Mean nearest-neighbour distance and surface energy of films with (100) faces

Below are mean nearest-neighbour distance and surface energy of 16 films with (100) faces, calculated with MACE-MPA-0+D3(BJ) using MACE.

\begin{tabular}{lrrrr}
\hline
crystal & crystal structure & film & mean nearest-neighbour distance (Å) & surface energy (J/m²) \\
\hline
NbGaO4(100) & C2/m & 17.9 Å & 1.906 & 1.382 \\
AlIn2Cu3O6(100) & C2/m & 15.2 Å & 1.907 & 1.502 \\
HfGeO4(100) & Cmmm & 16.5 Å & 1.923 & 1.061 \\
Al3PN2(100) & Imm2 & 8.4 Å & 1.938 & 1.679 \\
ZrTiO4(100) & C2/m & 10.3 Å & 1.984 & 1.269 \\
Mg5CdO6(100) & C2/m & 13.9 Å & 2.085 & 2.574 \\
SrSnO3(100) & Pnma & 5.8 Å & 2.107 & 1.293 \\
In2O3(100) & Pbcn & 4.0 Å & 2.127 & 1.375 \\
LaCuSO(100) & P4/nmm & 6.0 Å & 2.262 & 1.194 \\
Al4GaP5(100) & Imm2 & 3.9 Å & 2.307 & 0.991 \\
GaAlP2(100) & Pmn2\_1 & 7.7 Å & 2.323 & 0.966 \\
Mg2ZnCd2S5(100) & Imm2 & 6.0 Å & 2.406 & 0.693 \\
In5SbAs2P2(100) & Imm2 & 4.4 Å & 2.582 & 0.588 \\
CdAg2SiTe4(100) & I-42m & 9.4 Å & 2.605 & 0.650 \\
CdBiS2Br(100) & C2/m & 13.3 Å & 2.618 & 0.523 \\
In5Sb2As3(100) & I-4m2 & 8.9 Å & 2.696 & 0.604 \\
\hline
\end{tabular}

On the whole, surface energy runs against mean nearest-neighbour distance: where the mean nearest-neighbour distance is larger, the surface energy tends to be lower. The trend does not hold for In2O3(100) and HfGeO4(100). Although the mean nearest-neighbour distance of In2O3(100) is larger (2.127 Å versus 1.923 Å), its surface energy is higher (1.375 J/m² versus 1.061 J/m²). Mean nearest-neighbour distance ranges from 1.906 Å for NbGaO4(100) up to 2.696 Å for In5Sb2As3(100).